**Band gaps of crystals that contain tellurium, calculated values**

For this sheet I ran HSE06@PBE calculations in GPAW on 15 crystals that contain tellurium. The table gives the resulting band gaps. I took the crystal structures from earlier relaxations with PBEsol. I did not calculate the mean atomic mass. It is fixed by the chemical formula alone.

```
crystal,structure,mean atomic mass (u),band gap (eV)
Mg6TeS5,P3m1,36.1,1.929
Zn3TeN4,Pmn2_1,47.5,1.723
Mg6TeSe3S2,P3m1,47.9,2.191
LiY3TeSeS3,P-6,64.0,2.436
Sr2TeS,P4/mmm,83.7,2.694
Sr4Te3O,Pm-3m,93.7,2.701
Zn5CdTe5Se,P3m1,96.4,1.214
Rb3Ga4TlTe4Se4,C222,97.9,1.965
NaSbTe2,R-3m,100.0,1.180
NaBiTeSe,R3m,109.6,1.740
CdTe2,Pa-3,122.5,0.958
HfGeTe4,Cmc2_1,126.9,0.617
ZnPbTe2,R3m,131.9,0.744
AlHgBiTe4,I-4,135.3,0.482
Pb3TeSeS,I4mm,143.4,0.473
```

I find the largest band gap for Sr4Te3O (2.701 eV) and the smallest for Pb3TeSeS (0.473 eV). In most cases, the crystal with the higher mean atomic mass has the smaller band gap. Not every pair follows this. For Sr4Te3O the mean atomic mass is 93.7 u and for Mg6TeS5 it is 36.1 u, so Sr4Te3O has the higher mean atomic mass, yet the band gap of Sr4Te3O, 2.701 eV, is larger than that of Mg6TeS5, 1.929 eV.